Crystals that contain germanium: c-axis phonon-limited hole mobility at 300 K and volume per atom

Below are 7 crystals that contain germanium with their c-axis phonon-limited hole mobility at 300 K and volume per atom. The values come from calculations with r2SCAN, run in VASP 6.6.1. For the mobility, the bands were fitted to HSE06 in VASP, and the electron–phonon couplings come from a GGA in Quantum ESPRESSO.

\begin{tabular}{lrrr}
\hline
crystal & structure & c-axis phonon-limited hole mobility at 300 K (cm²/(V s)) & volume per atom (Å³) \\
\hline
SiGe & P-6m2 & 2050.5 & 21.32 \\
Si7Ge & P-4m2 & 754.5 & 20.40 \\
SiGe3 & P-4m2 & 1759.5 & 22.12 \\
GeS2 & I-42d & 40.6 & 24.25 \\
SiGe5 & P3m1 & 1430.6 & 22.31 \\
MgGeN2 & I-42d & 81.7 & 11.72 \\
AlGeP & P3m1 & 27.1 & 21.33 \\
\hline
\end{tabular}

No clear tendency connects the c-axis phonon-limited hole mobility at 300 K with the volume per atom in these crystals. The largest value of the c-axis phonon-limited hole mobility at 300 K is 2050.5 cm²/(V s), for SiGe. The smallest is 27.1 cm²/(V s), for AlGeP. The mean c-axis phonon-limited hole mobility at 300 K is 1498.8 cm²/(V s) for the crystals that contain silicon. There are 4 of them. The mean for all other crystals is 49.8 cm²/(V s).